A comparison of maximum atomic spin moment and maximum gap near the Fermi level for point defects in crystals that contain oxygen

The 11 point defects in crystals that contain oxygen in the table below are compared by their maximum atomic spin moment and maximum gap near the Fermi level, which were computed with the unnamed plane-wave code at the r2SCAN level.

```
crystal    crystal structure                                      defect  max. spin moment of an atom (μB)  max. gap near the Fermi level (eV)
TiNiO3                   R-3                                      25% Cu                               1.7                               1.496
WO3                   P6/mmm                                    11.1% Hf                               0.3                               0.786
Sc2AlInO6                 R3                  Cd-doped, cell of 40 atoms                               0.1                               3.807
TaNbAl2O8               Pnc2  Al vacancy (site 2 of 2), cell of 47 atoms                               0.7                               2.618
CaSO4                   Cmcm                Ca vacancy, cell of 47 atoms                               0.1                               6.883
ZnGa2O4               spinel                  Se-doped, cell of 28 atoms                               0.4                               1.656
SiGeO4                C222_1                   N-doped, cell of 24 atoms                               0.6                               2.600
HfO2                P4_2/nmc                  Bi-doped, cell of 48 atoms                               0.2                               3.609
LiAlO2              P4_12_12                Li vacancy, cell of 31 atoms                               0.2                               5.355
CuScO2              P6_3/mmc  middle pair of P dopants, cell of 32 atoms                               0.3                               1.424
BiFeO3                   R3c                  As-doped, cell of 40 atoms                               3.9                               0.672
```

There is a tendency in the table for a larger maximum gap near the Fermi level to go together with a smaller maximum atomic spin moment, even if not every crystal fits it. An example that breaks the trend is the Al vacancy in TaNbAl2O8, whose maximum gap near the Fermi level of 2.618 eV is larger than the 0.786 eV of WO3 with 11.1% Hf, but whose maximum atomic spin moment of 0.7 μB is larger than the 0.3 μB of WO3 with 11.1% Hf.